For 6 crystals of space group Pm-3m that contain selenium, the lattice parameter a and Young's modulus were computed at the WC level with SIESTA 5.4.2. The values are given in the table.

```
crystal   a (Å)  Young's modulus (GPa)
Li8SeS3    5.79                   70.0
Li8Se3S    5.93                   63.5
MgSn3Se4   5.91                   76.9
Pb4SeS3    6.00                   83.2
Pb4Se3S    6.10                   78.2
Mg3SnSe4   5.66                   92.9
```

The values gave no indication of a clear link between the lattice parameter a and the Young's modulus.